The following table gives calculated values of defect formation energy, outward shift of the neighbours and maximum shift of a host atom for 19 point defects in crystals that contain caesium. All calculations used PBEsol and were run in VASP.

```
crystal    crystal structure                                                   defect  defect formation energy (eV)  mean outward shift of neighbours (Å)  max. shift of a host atom (Å)
CsSbP2O8                 P-3                              P vacancy, cell of 35 atoms                        11.037                                  -0.6                          2.481
Cs4Au6S5                P31m                S vacancy (3-fold site), cell of 29 atoms                         1.563                                  -0.3                          0.495
Cs2SbCl6            I4_1/amd               Cl vacancy (site 3 of 4), cell of 35 atoms                         1.022                                  -0.2                          0.315
Cs5Br2Cl3               Cmmm                             Br vacancy, cell of 29 atoms                         4.180                                   0.0                          0.019
CsNiCl3             P6_3/mmc                             Cl vacancy, cell of 29 atoms                         1.862                                   0.1                          0.157
CsKCl2                  Cmcm                       Cs-on-K antisite, cell of 32 atoms                         0.255                                   0.2                          0.237
Cs2HfF6                P-3m1                              F vacancy, cell of 26 atoms                         6.574                                   0.0                          0.100
CsInO2              P6_3/mmc                             In vacancy, cell of 31 atoms                         8.192                                   0.3                          0.298
CsBC7                   Amm2                             Cs vacancy, cell of 35 atoms                         1.929                                   0.0                          0.165
CsTlICl                 P4mm                              I vacancy, cell of 31 atoms                         2.951                                  -0.1                          0.138
Cs2CdPbF6              Fm-3m                             Cs vacancy, cell of 39 atoms                         4.402                                   0.2                          0.176
CsMnCl3                  R3m               Mn vacancy (site 3 of 3), cell of 29 atoms                         2.387                                   0.1                          0.216
Cs2TeCl6               Fm-3m                             Cl vacancy, cell of 35 atoms                         1.988                                  -0.2                          0.229
Cs3P2Cl9               P-3m1               Cs vacancy (site 2 of 2), cell of 27 atoms                         4.151                                   0.0                          0.155
CsRbSnCl6              F-43m                      Cs-on-Rb antisite, cell of 36 atoms                        -0.211                                   0.0                          0.034
CsB3C5                  Amm2  C-on-B antisite (next to 2 B and 1 C), cell of 36 atoms                        -1.837                                  -0.1                          0.191
Cs2TaBr6               Fm-3m                             Cs vacancy, cell of 35 atoms                         2.424                                   0.0                          0.043
CsAlMo2O8              P-3m1                      Al-on-Mo antisite, cell of 36 atoms                         5.155                                   0.0                          0.147
CsCdCl3     cubic perovskite                             Cd vacancy, cell of 39 atoms                         4.558                                   0.2                          0.159
```

The highest defect formation energy in the table belongs to the P vacancy in CsSbP2O8, with 11.037 eV. The lowest belongs to the C-on-B antisite in CsB3C5, with -1.837 eV. Within this set, the outward shift of the neighbours does not follow the defect formation energy in any clear way. For the 3 entries that contain oxygen, the defect formation energy averages 8.128 eV. For all other entries it averages 2.387 eV.

All defects are taken as neutral. Their energies are given for exchange of atoms with the pure elements.